I computed electron affinity, ionisation energy and minimum direct gap for 11 single layers with HSEsol, using VASP. The results are in the table. The geometries come from an earlier r2SCAN relaxation.

| crystal | electron affinity (eV) | ionisation energy (eV) | minimum direct gap (eV) |
|---|---|---|---|
| AlClO | 1.450 | 8.900 | 7.6 |
| HfO2 | 2.609 | 9.100 | 6.7 |
| ScCl3 | 3.731 | 9.145 | 5.4 |
| ScTeCl | 4.668 | 7.609 | 3.0 |
| HfS2 | 4.940 | 7.036 | 2.9 |
| WS2 | 3.897 | 6.175 | 2.3 |
| HfSe2 | 4.850 | 6.183 | 2.2 |
| WSe2 | 3.618 | 5.601 | 2.0 |
| ZrSe2 | 4.997 | 6.232 | 1.9 |
| WTe2 | 3.697 | 5.131 | 1.4 |
| SnTe2 | 5.369 | 5.611 | 0.7 |

Crystals with a higher ionisation energy mostly have a larger minimum direct gap too. One exception: ScCl3 has a higher ionisation energy than AlClO, 9.145 eV against 8.900 eV, but its minimum direct gap is smaller, 5.4 eV against 7.6 eV. The ionisation energy is highest for ScCl3, with 9.145 eV, and lowest for WTe2, with 5.131 eV.